## Lattice parameter a and density of crystals of space group I-42m

Here we have 7 crystals of space group I-42m. For each one, the lattice parameter a and density were calculated with GFN1-xTB in tblite 0.8.0.

```json
[
  {"crystal": "Ga4As3P", "a (Å)": 5.737, "density (g/cm³)": 4.7},
  {"crystal": "In4As3P", "a (Å)": 6.050, "density (g/cm³)": 5.4},
  {"crystal": "Al4As3P", "a (Å)": 5.569, "density (g/cm³)": 3.5},
  {"crystal": "Ga4SbAs3", "a (Å)": 5.870, "density (g/cm³)": 5.1},
  {"crystal": "Zr3HfSe8", "a (Å)": 6.548, "density (g/cm³)": 6.2},
  {"crystal": "SiGe7", "a (Å)": 5.773, "density (g/cm³)": 4.6},
  {"crystal": "Al3InP4", "a (Å)": 5.654, "density (g/cm³)": 2.9}
]
```

The lattice parameter a and the density tend to move together. A larger lattice parameter a usually comes with a higher density. There can be exceptions. Not every pair follows this. For SiGe7, the lattice parameter a is 5.773 Å, above the 5.737 Å of Ga4As3P. But the density of SiGe7 is 4.6 g/cm³, which is lower than the 4.7 g/cm³ of Ga4As3P.